Below: volume per atom and density for 14 crystals of three elements, as calculated with MACE-MPA-0 in MACE.

| crystal | structure | volume per atom (Å³) | density (g/cm³) |
|---|---|---|---|
| ZrAlNi2 | Heusler | 14.39 | 6.80 |
| K6ZnS4 | P6_3mc | 29.55 | 2.19 |
| LiNi2S4 | spinel | 16.19 | 3.70 |
| InBiH6 | P4/mmm | 16.31 | 4.20 |
| Al5CoRh4 | P4/m | 13.18 | 7.63 |
| Ti2Al3Rh | Pmm2 | 15.39 | 5.03 |
| CdPbO3 | cubic perovskite | 14.76 | 8.27 |
| BeCo2Ge | Heusler | 10.28 | 8.06 |
| TaNb2N3 | Cmmm | 11.06 | 10.23 |
| Co3NiSi8 | C2/m | 13.04 | 4.88 |
| HfAl2O5 | Cmcm | 11.26 | 5.76 |
| PdRuSi4 | R-3m | 15.84 | 5.59 |
| Zr2V3Fe | R-3m | 16.03 | 6.75 |
| FeNi2Pt3 | P4/mmm | 13.68 | 15.35 |

- K6ZnS4 came out with the largest volume per atom (29.55 Å³), while BeCo2Ge had the smallest volume per atom (10.28 Å³).
- Crystals with a higher density mostly had a smaller volume per atom.
- One case ran the other way: CdPbO3, with the higher density (8.27 g/cm³ against 5.76 g/cm³ for HfAl2O5), had a volume per atom of 14.76 Å³, larger than the 11.26 Å³ of HfAl2O5.
- Why CdPbO3 was denser than HfAl2O5 despite more volume per atom: its atoms were heavier on average (73.52 u against 39.06 u). With density equal to mean atomic mass over volume per atom, this was the full explanation.